Here are 7 crystals of two elements together with their density and volume per atom. These values are calculated, not measured: the method is PW91, and the program is VASP. One column is different: the mean atomic mass is simply taken from the formula of each crystal.

| crystal | structure | mean atomic mass (u) | density (g/cm³) | volume per atom (Å³) |
|---|---|---|---|---|
| CsMg3 | Pmm2 | 51.5 | 2.25 | 37.97 |
| SnSe2 | CdI2 type | 92.2 | 5.20 | 29.44 |
| PbS | rock salt | 119.6 | 7.34 | 27.07 |
| YHg | CsCl type | 144.7 | 9.30 | 25.85 |
| ScF3 | ReO3 type | 25.5 | 2.52 | 16.79 |
| TiPd | P4/mmm | 77.1 | 8.20 | 15.62 |
| TaN | NiAs type | 97.5 | 14.77 | 10.96 |

The highest density in the table belongs to TaN (14.77 g/cm³). The lowest belongs to CsMg3 (2.25 g/cm³). Here the two properties run against each other: where the volume per atom is larger, the density is usually lower. Compare PbS and ScF3. PbS has the larger volume per atom, 27.07 Å³ against 16.79 Å³. But its density, 7.34 g/cm³, is higher than the 2.52 g/cm³ of ScF3. With a mean atomic mass of 119.6 u against 25.5 u for ScF3, the heavier atoms of PbS make it the denser crystal, even though each atom has more room.